For 7 crystals of space group Cm, we calculated the Young's modulus and longitudinal speed of sound. The calculations used PET-OMat-S+D3(BJ) and were carried out in UPET. The mean atomic mass is not a computed result. It follows directly from each formula.

```
crystal        Young's modulus (GPa)  longitudinal speed of sound (km/s)  mean atomic mass (u)
MnCdTe2                        27.53                                3.20                   106
MnHgTe2                        29.35                                2.88                   128
Hg4Te3Se                       30.47                                2.63                   158
MnZnTe2                        32.97                                3.35                    94
Al3In3Bi3As2P                  61.92                                3.75                   103
AlGaInP3                      103.67                                5.84                    51
TaNb2P3                       299.46                                6.67                    77
```

Of all the crystals here, TaNb2P3 has the highest Young's modulus, at 299.46 GPa. MnCdTe2 has the lowest, at 27.53 GPa. Look down the table, and a pattern appears. A higher longitudinal speed of sound generally goes with a higher Young's modulus. Compare MnCdTe2 with Hg4Te3Se. The longitudinal speed of sound is 3.20 km/s for MnCdTe2 and 2.63 km/s for Hg4Te3Se. The Young's modulus is 27.53 GPa for MnCdTe2 and 30.47 GPa for Hg4Te3Se. So MnCdTe2 has the higher longitudinal speed of sound but the lower Young's modulus.